**Calculated band gap, ionisation energy and electron affinity for sheets that contain selenium**

Using GPAW and LDA, the band gap, ionisation energy and electron affinity were calculated for 8 sheets that contain selenium. The results are tabulated below.

```
crystal	form	band gap (eV)	ionisation energy (eV)	electron affinity (eV)
HfSe2	3 layers	0.168	5.5	5.36
HfSeS	2 layers	0.432	5.8	5.37
Bi2TeSe2	2 layers	0.595	5.7	5.06
WSe2	4 layers	0.985	5.1	4.08
MoSe2	turned 180°, Se over Se	1.445	5.6	4.13
GaSe	parallel, Se over Ga	1.548	5.6	4.10
Pt2SnSe4S2	single layer	1.664	6.1	4.48
W3MoSe2S6	single layer	1.817	5.8	4.01
```

Among the crystals listed, W3MoSe2S6 has the largest band gap, at 1.817 eV, while HfSe2 has the smallest, at 0.168 eV. Taken as a whole, the entries with a larger electron affinity show a smaller band gap in most cases. The trend does not hold for Pt2SnSe4S2 and WSe2. Although the electron affinity of Pt2SnSe4S2 is larger (4.48 eV compared with 4.08 eV), its band gap of 1.664 eV is larger than the 0.985 eV of WSe2.